Comparing mean nearest-neighbour distance and minimum direct gap in crystals that contain magnesium

The table below collects the mean nearest-neighbour distance and minimum direct gap for 13 crystals that contain magnesium, computed with PBEsol+U in Quantum ESPRESSO. As for the mean atomic mass, that's read straight off the formula rather than computed.

| crystal | structure | mean nearest-neighbour distance (Å) | mean atomic mass (u) | minimum direct gap (eV) |
|---|---|---|---|---|
| MgO | zinc blende | 1.981 | 20.15 | 3.5 |
| MgTiO3 | R3m | 1.882 | 24.03 | 3.2 |
| Mg4ZnO5 | I4/m | 2.098 | 24.26 | 3.9 |
| MgS | zinc blende | 2.446 | 28.18 | 3.3 |
| MgZnO2 | P3m1 | 1.975 | 30.42 | 2.1 |
| MgZnO2 | Pmm2 | 1.974 | 30.42 | 1.9 |
| MgZn2O3 | P-3m1 | 2.119 | 33.84 | 2.2 |
| MgZn3O4 | Pmm2 | 1.971 | 35.56 | 1.5 |
| MgCd2O3 | P-3m1 | 2.246 | 49.52 | 0.6 |
| MgZnSeS | P3m1 | 2.419 | 50.18 | 1.7 |
| MgHfTiPbO6 | F-43m | 2.123 | 55.39 | 1.8 |
| Mg4ZnSe5 | I4/m | 2.678 | 55.75 | 1.4 |
| MgZn3Se4 | P-4m2 | 2.462 | 67.04 | 1.5 |

There's a trend here: go to a larger minimum direct gap and the mean atomic mass tends to be lower. One exception is MgHfTiPbO6 against MgZn3O4: MgHfTiPbO6 has the larger minimum direct gap (1.8 eV against 1.5 eV), yet its mean atomic mass is higher, 55.39 u against 35.56 u. Split the table into the 3 crystals that contain selenium and the others, and the mean minimum direct gap is 1.5 eV for the first group and 2.4 eV for the second. Nothing in the table has a minimum direct gap above that of Mg4ZnO5, 3.9 eV, or below that of MgCd2O3, 0.6 eV.